**Calculated elastic constant C13, elastic constant C33 and minimum optical phonon frequency of crystals that contain silicon**

We calculated the elastic constant C13, elastic constant C33 and minimum optical phonon frequency of 10 crystals that contain silicon with MACE-MPA-0. The runs were done in MACE. The table shows the results.

| crystal | structure | C13 (GPa) | C33 (GPa) | min. optical phonon at Γ (cm⁻¹) |
|---|---|---|---|---|
| Si5CN8 | R-3m | 107 | 672.0 | -700.5 |
| HfCoSi2Ge2 | R3m | 89 | 244.8 | 90.4 |
| Si7PbC8 | P3m1 | 102 | 485.3 | 58.0 |
| V2Ni6Si3Ge | P3m1 | 118 | 208.2 | 60.1 |
| Ni4PtSi3 | R3 | 111 | 235.2 | 58.0 |
| Fe4Si3Sn | R3 | 93 | 255.8 | 127.4 |
| Si3Ge2Sn | P3m1 | 42 | 124.8 | 60.8 |
| Si3SnO8 | P-4 | 24 | 79.9 | 17.0 |
| GaFe2Si | P-6m2 | 64 | 234.8 | 81.7 |
| ThCo2Si2 | I4/mmm | 105 | 243.9 | 118.8 |

The minimum optical phonon frequency is highest for Fe4Si3Sn (127.4 cm⁻¹) and lowest for Si5CN8 (-700.5 cm⁻¹). In this table, the elastic constant C13 does not follow the minimum optical phonon frequency in any clear way. For V2Ni6Si3Ge, the minimum optical phonon frequency is 60.1 cm⁻¹ and the elastic constant C13 is 118 GPa. For Si3Ge2Sn, they are 60.8 cm⁻¹ and 42 GPa. So the minimum optical phonon frequency matches closely, but the elastic constant C13 clearly differs. The phonon table uses negative values for imaginary frequencies. Such a frequency shows that the structure would not stay in this form.